We calculate the density and density of states near the Fermi level of 10 elemental crystals with PBE+SOC, using SIESTA, and collect the values in the table below.

```
crystal,density (g/cm³),DOS within 0.2 eV of the Fermi level (states/eV per atom)
Sn (diamond),5.28,0.08
Cu (fcc),8.91,0.30
Mg (fcc),1.76,0.46
Mn (fcc),8.46,1.47
Mo (fcc),9.88,1.31
Rh (fcc),12.10,1.40
Cd (fcc),8.40,0.37
Mo (bcc),10.04,0.63
Sc (fcc),3.02,1.97
Mo (hcp),9.85,1.34
```

The highest density of states near the Fermi level belongs to Sc (1.97 states/eV per atom), the lowest to Sn (0.08 states/eV per atom). The density of states near the Fermi level does not follow the density in any clear way here.